### Table of c-axis product of resistivity and mean free path, Drude plasma energy and bulk modulus for crystals that contain nickel

The table lists the c-axis product of resistivity and mean free path, Drude plasma energy and bulk modulus of 9 crystals that contain nickel, calculated with PBEsol in the unnamed code.

```
crystal	structure	c-axis product of resistivity and mean free path (×10⁻¹⁶ Ω m²)	Drude plasma energy (eV)	bulk modulus (GPa)
NiCuSn	P3m1	8.827	6.330	111
In2Ni3Ag	P6/mmm	7.071	5.029	119
In2Ni3Au	P6/mmm	7.712	4.995	128
NiCuSn	I4mm	9.767	6.415	138
NiSe	NiAs type	5.848	5.338	138
NiPdSi4	P4/mmm	10.835	5.511	149
Ti2NiW	P4/mmm	13.461	4.796	184
NiCu2Ru	I4/mmm	15.012	3.459	214
CoNiCuMo	I-4m2	37.044	4.213	250
```

The bulk modulus is highest for CoNiCuMo, with 250 GPa, and lowest for NiCuSn (P3m1), with 111 GPa. A larger c-axis product of resistivity and mean free path mostly goes with a higher bulk modulus. The tendency does not hold for NiCuSn (P3m1) compared with NiSe. With c-axis product of resistivity and mean free path values of 8.827 ×10⁻¹⁶ Ω m² and 5.848 ×10⁻¹⁶ Ω m², their bulk moduli are 111 GPa and 138 GPa, so the bulk modulus of NiCuSn (P3m1) is lower.